### Crystals of space group P-6m2 that contain sulfur: lattice parameter a and minimum direct gap

Here we have 10 crystals of space group P-6m2 that contain sulfur, and the table gives their lattice parameter a and minimum direct gap as we calculate them with r2SCAN+rVV10 in VASP.

```
crystal  a (Å)  minimum direct gap (eV)
Ga2TeS   3.840                      0.3
TiSnS4   3.467                      0.7
SnPbSeS  3.857                      0.9
ZnSnS2   3.810                      1.0
MoSnS4   3.378                      1.2
BePbS2   3.588                      1.4
Mo3SnS8  3.279                      1.4
GaInS2   3.720                      1.5
W3MoS8   3.174                      1.5
WMo3S8   3.172                      1.6
```

If we scan the lattice parameter a column, SnPbSeS comes out on top and WMo3S8 ends up at the bottom. The table shows a clear tendency. Crystals whose lattice parameter a is larger mostly have a minimum direct gap that is smaller. GaInS2 breaks this: its lattice parameter a is 3.720 Å against 3.378 Å for MoSnS4, so it has the larger lattice parameter a, yet its minimum direct gap of 1.5 eV is larger than the 1.2 eV of MoSnS4. Ga2TeS and SnPbSeS have almost the same lattice parameter a, 3.840 Å and 3.857 Å, but their minimum direct gap differs clearly: 0.3 eV against 0.9 eV. Among these crystals, 4 contain molybdenum. Their lattice parameter a averages 3.251 Å, compared with 3.714 Å for the others.